# Computed mean nearest-neighbour distance and surface energy in films with (100) faces

For 8 films with (100) faces I calculated the mean nearest-neighbour distance and surface energy with SevenNet-l3i5, using SevenNet 0.13.0, and the following table sets out the results.

```
crystal,crystal structure,film,mean nearest-neighbour distance (Å),surface energy (J/m²)
TiNbCu2(100),P2/m,14.4 Å,2.620,1.90
IrO2(100),rutile,9.0 Å,1.959,1.74
TiSi(100),Cmmm,7.2 Å,2.640,1.40
ZrHfTi2N4(100),I4/mmm,4.4 Å,2.009,1.20
FeCoTe2(100),Imm2,9.8 Å,2.515,0.48
InAg2BS4(100),I-4,11.1 Å,2.147,0.46
KZn2Ga2(100),P4/nmm,6.7 Å,2.763,0.35
Pd2TeSe3(100),P2_1,18.2 Å,2.475,0.23
```

If there is a connection between surface energy and mean nearest-neighbour distance in these crystals, the table does not show it clearly. Of the crystals in the table, KZn2Ga2(100) has the largest mean nearest-neighbour distance (2.763 Å) and IrO2(100) the smallest (1.959 Å).